The table lists band gap and formation energy for 9 crystals of space group R3m that contain sulfur, calculated with PBEsol in Quantum ESPRESSO. Mean atomic mass follows directly from composition and needs no calculation.

\begin{tabular}{lrrr}
\hline
crystal & band gap (eV) & formation energy (eV/atom) & mean atomic mass (u) \\
\hline
Hg7Se2S5 & 0.0 & -0.1781 & 123 \\
Zn2Cd2SeS3 & 0.4 & -0.6544 & 66 \\
Mg4Cd3Se3S4 & 1.2 & -1.0052 & 57 \\
VTl3SeS3 & 1.5 & -0.5663 & 105 \\
MgZn3HgS5 & 0.9 & -0.7875 & 58 \\
CuGeAsS & 0.0 & -0.2145 & 61 \\
Cd7Se2S5 & 0.5 & -0.6017 & 79 \\
Zn7Se2S5 & 1.4 & -0.7692 & 55 \\
Mg4CdSe2S3 & 2.1 & -1.1727 & 46 \\
\hline
\end{tabular}

The table shows formation energy falling as band gap rises. Crystals with a larger band gap mostly have a lower formation energy. VTl3SeS3 and MgZn3HgS5 go against this tendency. VTl3SeS3 has the larger band gap (1.5 eV against 0.9 eV), yet its formation energy is higher: -0.5663 eV/atom against -0.7875 eV/atom. Replacing one element by the next heavier one in its group lowers band gap each time: Zn7Se2S5 1.4 eV, Cd7Se2S5 0.5 eV, Hg7Se2S5 0.0 eV.

PBEsol usually underestimates band gaps compared with measurement.